Calculations with WC in SIESTA gave the effective hole mass and density of 8 crystals of four elements. The table below shows the results.

| crystal | structure | hole mass (mₑ) | density (g/cm³) |
|---|---|---|---|
| Ba2LaVO6 | C2/m | 1.718 | 6.22 |
| Y2HfTiO7 | C2/m | 1.553 | 5.10 |
| Sr2H2BrCl | P4mm | 0.803 | 4.04 |
| BaCuSeF | P4/nmm | 0.690 | 6.34 |
| Be3HgSeS3 | P3m1 | 0.631 | 4.84 |
| Zn3HgSeS3 | P3m1 | 0.327 | 5.43 |
| ZnBeTeSe | P3m1 | 0.290 | 5.14 |
| Al2Ga3Sb3P2 | Cm | 0.248 | 4.52 |

The effective hole mass ranges from 0.248 mₑ for Al2Ga3Sb3P2 to 1.718 mₑ for Ba2LaVO6. Knowing the effective hole mass of a crystal in this table says little about its density. The 4 crystals that contain selenium have a mean effective hole mass of 0.484 mₑ. The others have a mean of 1.081 mₑ.